# Mean nearest-neighbour distance and formation energy of crystals that contain molybdenum

Here are 13 crystals that contain molybdenum. The mean nearest-neighbour distance and formation energy in each row come from PBE+D3(BJ) calculations run in VASP.

```
crystal,structure,mean nearest-neighbour distance (Å),formation energy (eV/atom)
WMoTe3Se,Pm,2.6878,-0.2220
VMoTe2Se2,P3m1,2.5701,-0.4681
WMoTeSe3,C2/m,2.5618,-0.4961
W3MoTe2Se4S2,Pm,2.5028,-0.5436
ReMoSe2S2,C2/m,2.4282,-0.5557
NbMo3Te3Se2S3,Pm,2.5126,-0.6653
Mo4TeSe4S3,Pm,2.4692,-0.7371
MoS2,CdI2 type,2.4148,-0.7376
MoSeS,R3m,2.4439,-0.8395
VMoSe2S2,P3m1,2.4134,-0.8421
Mo2SeS3,P2/m,2.4176,-0.9231
WMoS4,Cm,2.4013,-0.9795
Zr2WMoS8,P3m1,2.4840,-1.1333
```

Crystals with a higher formation energy mostly have a larger mean nearest-neighbour distance too. Compare MoS2 and Zr2WMoS8. The formation energy of MoS2 is higher, -0.7376 eV/atom against -1.1333 eV/atom, but its mean nearest-neighbour distance is smaller: 2.4148 Å against 2.4840 Å. The mean nearest-neighbour distance ranges from 2.4013 Å for WMoS4 up to 2.6878 Å for WMoTe3Se.